## Table of effective electron mass, effective hole mass and minimum direct gap for crystals that contain iodine

PBE calculations in FLEUR supply the effective electron mass, effective hole mass and minimum direct gap for the 11 crystals that contain iodine of this table. Before these calculations, the structures had been relaxed with PBEsol. The mean atomic mass is derived from the formula alone.

| crystal | structure | electron mass (mₑ) | mean atomic mass (u) | hole mass (mₑ) | minimum direct gap (eV) |
|---|---|---|---|---|---|
| MgZnPI | P3m1 | 0.200 | 62 | 0.535 | 0.905 |
| CaIF | P4/nmm | 0.674 | 62 | 0.828 | 4.221 |
| LiI | wurtzite | 0.344 | 67 | 0.920 | 4.487 |
| NaI | rock salt | 0.265 | 75 | 0.758 | 3.733 |
| Li2CuI3 | P-3m1 | 0.474 | 76 | 0.951 | 1.864 |
| Ag6ICl5 | Cmmm | 0.244 | 79 | 0.496 | 2.394 |
| RbLuAsI | R3m | 0.719 | 116 | 0.792 | 2.054 |
| CsRbI2 | P-3m1 | 0.340 | 118 | 1.187 | 3.920 |
| Cs3I2Br | I4/mmm | 0.360 | 122 | 1.182 | 3.999 |
| TlSbI4 | Cmmm | 0.275 | 139 | 0.342 | 0.677 |
| Tl2IBr | P4/mmm | 0.319 | 154 | 0.300 | 1.588 |

The largest minimum direct gap is found for LiI and the smallest for TlSbI4, with 4.487 eV and 0.677 eV. In most cases, a crystal with a larger effective hole mass also has a larger minimum direct gap. Li2CuI3 runs against this: its effective hole mass is larger than that of NaI (0.951 mₑ against 0.758 mₑ), yet its minimum direct gap is smaller (1.864 eV against 3.733 eV).